Results for point defects in crystals that contain sulfur: maximum atomic spin moment and maximum gap near the Fermi level

For this part of the work we calculated the maximum atomic spin moment and maximum gap near the Fermi level of 7 point defects in crystals that contain sulfur, using LAK as implemented in VASP 6.6.1, and the results are collected in the table below. The geometries entering these calculations come from an earlier relaxation with PBE.

```
crystal,crystal structure,defect,max. spin moment of an atom (μB),max. gap near the Fermi level (eV)
Cs2Na2TeS,P4mm,"Cs vacancy (14-fold site), cell of 23 atoms",0.1,2.6
AgGaS2,I-42d,"Ag vacancy, cell of 31 atoms",0.1,1.9
Pt4SeS7,–,"Br-doped, sheet, cell of 36 atoms",0.1,1.6
Ba4In2Te2S5,P4/mbm,"In vacancy, cell of 25 atoms",0.4,1.5
MnS,R-3m,"S vacancy, cell of 27 atoms",4.4,1.4
CsLaS2,R-3m,"Sb-doped, cell of 28 atoms",0.3,1.0
FeS2,Pnnm,"Fe-on-S antisite, +2% biaxial strain in the (001) plane, cell of 24 atoms",3.0,0.4
```

In most cases, the crystals whose maximum atomic spin moment is larger are those whose maximum gap near the Fermi level is smaller. Against this trend, the In vacancy in Ba4In2Te2S5 combines a larger maximum atomic spin moment than Sb-doped CsLaS2 (0.4 μB versus 0.3 μB) with a maximum gap near the Fermi level that is larger (1.5 eV versus 1.0 eV). Among these crystals, the Cs vacancy in Cs2Na2TeS has the largest maximum gap near the Fermi level, at 2.6 eV, while the Fe-on-S antisite in FeS2 has the smallest, at 0.4 eV.